The following table contains elastic constant C44 and Poisson's ratio for 12 crystals of three elements. The values were calculated with MACE at the MACE-MPA-0 level.

```
crystal            C44 (GPa)  Poisson's ratio
Li2LuMg (Heusler)       20.4            0.296
NiIrSn4 (P4/mmm)        22.7            0.359
MgBe2As2 (P-3m1)        23.3            0.296
PrMgCd2 (Heusler)       28.3            0.286
Cu2PS4 (I-42m)          28.5            0.292
ZnSnAs2 (I-42d)         33.5            0.317
LaB5P (P4mm)            33.6            0.327
Y3Zn2Ag (P4/mmm)        40.9            0.271
Ca2FeH6 (Fm-3m)         41.0            0.215
Ga5SbP4 (I-4)           51.6            0.261
Al2InN3 (P3m1)          71.2            0.289
TaAlN2 (P-3m1)         106.3            0.262
```

Among the crystals listed, TaAlN2 has the highest elastic constant C44, at 106.3 GPa, and Li2LuMg the lowest, at 20.4 GPa. Where the elastic constant C44 is higher, the Poisson's ratio is, as a rule, lower. Against this trend, the Poisson's ratio of LaB5P (0.327) is higher than that of PrMgCd2 (0.286), even though the elastic constant C44 of LaB5P (33.6 GPa) is higher than that of PrMgCd2 (28.3 GPa). The mean elastic constant C44 amounts to 24.0 GPa among the 3 crystals that contain magnesium and to 47.7 GPa among the rest.